The table lists the ionisation energy, band gap, surface energy and electron affinity of 17 films with (10-10) faces that contain nitrogen. All values were calculated with PBE in Quantum ESPRESSO 7.5.

| crystal | crystal structure | film | ionisation energy (eV) | band gap (eV) | surface energy (J/m²) | electron affinity (eV) |
|---|---|---|---|---|---|---|
| BN(10-10) | wurtzite | 8.8 Å | 6.35 | 3.771 | 2.0 | 2.58 |
| Al5GaN6(10-10) | P31m | 14.1 Å | 5.84 | 2.896 | 2.2 | 2.95 |
| ScAl2Ga3N6(10-10) | P31m | 9.8 Å | 5.93 | 2.199 | 1.9 | 3.73 |
| Sc2GaN3(10-10) | P-3m1 | 5.5 Å | 5.33 | 2.005 | 1.8 | 3.32 |
| AlGa5N6(10-10) | P31m | 9.6 Å | 5.89 | 1.911 | 1.6 | 3.98 |
| AlN(10-10) | P6_3/mmc | 14.3 Å | 4.60 | 1.752 | 1.8 | 2.85 |
| ScAlN2(10-10) | R-3m | 3.5 Å | 4.21 | 1.465 | 2.0 | 2.75 |
| ScAl2N3(10-10) | P-3m1 | 9.1 Å | 4.11 | 1.291 | 1.2 | 2.82 |
| Sc2AlN3(10-10) | P-3m1 | 13.4 Å | 3.91 | 0.880 | 2.9 | 3.03 |
| AlGa2In3N6(10-10) | P31m | 10.1 Å | 5.39 | 0.852 | 1.1 | 4.54 |
| InN(10-10) | wurtzite | 6.2 Å | 5.19 | 0.622 | 1.1 | 4.57 |
| MgZrN2(10-10) | R-3m | 3.7 Å | 3.77 | 0.482 | 2.0 | 3.29 |
| Zn3Si2GeN6(10-10) | P31m | 14.0 Å | 4.97 | 0.469 | 1.0 | 4.50 |
| Ba3BiN(10-10) | P6_3/mmc | 6.7 Å | 3.11 | 0.453 | 0.4 | 2.66 |
| ScInN2(10-10) | R-3m | 3.8 Å | 4.46 | 0.436 | 1.5 | 4.02 |
| Sc2InN3(10-10) | P-3m1 | 8.4 Å | 3.71 | 0.247 | 2.6 | 3.46 |
| YAl2N3(10-10) | P-3m1 | 13.4 Å | 2.19 | 0.245 | 1.9 | 1.94 |

In most cases, where the ionisation energy is higher, the band gap is larger. Not all pairs follow the trend. AlGa2In3N6(10-10) has a higher ionisation energy than AlN(10-10) (5.39 eV vs. 4.60 eV). Its band gap is smaller, though: 0.852 eV vs. 1.752 eV. Likewise, InN(10-10) does not follow the tendency when set against ScAlN2(10-10). Its ionisation energy is 5.19 eV, while ScAlN2(10-10) has 4.21 eV. So InN(10-10) has the higher ionisation energy. Its band gap of 0.622 eV is still smaller than the 1.465 eV of ScAlN2(10-10). Of all entries, BN(10-10) shows the highest ionisation energy, 6.35 eV. At the other end is YAl2N3(10-10), with 2.19 eV. The 5 crystals that contain gallium have a mean ionisation energy of 5.68 eV. The rest average 4.21 eV.